For 14 crystals of 5 elements we have calculated the volume per atom, effective electron mass and band gap with r2SCAN+rVV10, using the unnamed plane-wave code, and the results are collected in the following table. The mean atomic mass in the table is not a result of the calculations. It follows directly from the formula.

```
crystal	mean atomic mass (u)	volume per atom (Å³)	electron mass (mₑ)	band gap (eV)
PH2C8OF3 (P-1)	13.5	11.54	3.2	1.52
NaTaNbCuO6 (R3)	45.6	11.28	1.0	1.00
H3C4S2NO (P-1)	13.2	12.05	0.9	1.25
K3NaTeSeO8 (P3m1)	33.9	16.13	0.6	3.61
KNaTaNbO6 (R3)	43.2	12.43	0.6	2.74
SrHfSnPbO6 (Pmmm)	68.8	13.63	0.5	3.92
Mg4SiGeSn2O12 (R3)	31.4	9.95	0.4	3.70
BaSrHfSnO6 (Pmmm)	61.8	13.88	0.4	4.35
SrCaHfSnO6 (Pmmm)	52.1	13.37	0.4	4.41
Cu2Bi2SeSO2 (P4mm)	86.0	16.44	0.3	0.72
Cd4SiGeSn2O12 (R-3)	49.0	10.86	0.2	1.92
MgZnCd2S2O2 (Amm2)	51.3	18.73	0.2	1.61
Mg2Zn2Cd2Se5S (P3m1)	69.3	25.00	0.2	1.57
Sn3Pb3Te2SeS3 (Cm)	117.3	28.30	0.2	0.30
```

Crystals with a larger volume per atom tend to have a higher mean atomic mass as well, though the rule is not without exceptions. The tendency does not hold for H3C4S2NO and Cd4SiGeSn2O12. Here the crystal with the larger volume per atom, H3C4S2NO (12.05 Å³ against 10.86 Å³), has the lower mean atomic mass: 13.2 u against 49.0 u. Another departure concerns K3NaTeSeO8 and SrCaHfSnO6. Although K3NaTeSeO8 has the larger volume per atom of the two, 16.13 Å³ as opposed to 13.37 Å³, it shows the lower mean atomic mass: 33.9 u against 52.1 u for SrCaHfSnO6. Averaged over the 4 crystals that contain selenium, the volume per atom comes to 21.47 Å³, compared with 12.77 Å³ for the rest.